# Computed density of states near the Fermi level, energy above the bulk and work function across sheets that contain tellurium

Calculations with r2SCAN+D3(BJ) in GPAW 26.7.0 gave the density of states near the Fermi level, energy above the bulk and work function of 9 sheets that contain tellurium, which are listed here.

```
crystal,form,DOS within 0.2 eV of the Fermi level (states/eV per atom),energy above the bulk (J/m²),work function (eV)
WTe2,single layer,0.13,0.4,4.6
WMoTe4,2 layers,0.16,0.4,4.7
MoTe2,single layer,0.17,0.4,4.7
As2TeC2,2 layers,0.20,0.5,4.7
SnTeS,4 layers,0.23,0.3,5.0
In2Te3,single layer,0.33,0.3,5.6
PtTe,3 layers,0.46,0.8,4.7
NbWTe4,2 layers,0.49,0.5,5.1
VTe2,4 layers,0.64,0.5,5.0
```

VTe2 shows the highest density of states near the Fermi level, 0.64 states/eV per atom, while WTe2 shows the lowest density of states near the Fermi level, 0.13 states/eV per atom. The work function is mostly larger where the density of states near the Fermi level is higher, though not in every case. The tendency does not hold for VTe2 and In2Te3. Although VTe2 has the higher density of states near the Fermi level, 0.64 states/eV per atom compared with 0.33 states/eV per atom, its work function of 5.0 eV is smaller than the 5.6 eV of In2Te3.